In this round I calculated density and volume per atom for 8 crystals of two elements using UPET with PET-OMat-S, and I list the values here.

```json
[
  {"crystal": "Co2Ni5 (Immm)", "density (g/cm³)": 9.06, "volume per atom (Å³)": 10.772},
  {"crystal": "NaSb (P2_1/c)", "density (g/cm³)": 3.93, "volume per atom (Å³)": 30.614},
  {"crystal": "In2O3 (C2/m)", "density (g/cm³)": 6.69, "volume per atom (Å³)": 13.785},
  {"crystal": "LiPd (WC type)", "density (g/cm³)": 6.65, "volume per atom (Å³)": 14.143},
  {"crystal": "NbCd3 (Cu3Au type)", "density (g/cm³)": 8.89, "volume per atom (Å³)": 20.093},
  {"crystal": "InW (CsCl type)", "density (g/cm³)": 13.52, "volume per atom (Å³)": 18.338},
  {"crystal": "YSi (Cmcm)", "density (g/cm³)": 4.48, "volume per atom (Å³)": 21.704},
  {"crystal": "Si4Sn (C2)", "density (g/cm³)": 3.34, "volume per atom (Å³)": 22.971}
]
```

NaSb comes out with the largest volume per atom in the table, 30.614 Å³, while the smallest volume per atom, 10.772 Å³, belongs to Co2Ni5. As far as I can see, the density tends to run against the volume per atom: where the volume per atom is larger, the density is usually lower. The trend fails for NbCd3 and LiPd. NbCd3 leads in volume per atom, 20.093 Å³ to 14.143 Å³, and yet its density of 8.89 g/cm³ is higher than the 6.65 g/cm³ of LiPd. NbCd3 is denser than LiPd even though it has the larger volume per atom. The reason is that its atoms are heavier on average: 108 u against 57 u. Since density is the mean atomic mass divided by the volume per atom, this accounts for the difference. Another exception comes from InW and In2O3. Although InW has the larger volume per atom of the two (18.338 Å³ versus 13.785 Å³), its density (13.52 g/cm³) is higher than that of In2O3 (6.69 g/cm³). Although the atoms of InW take up more room than those of In2O3, InW has the higher density. This is because its mean atomic mass is 149 u, against 56 u for In2O3, and density is mean atomic mass over volume per atom.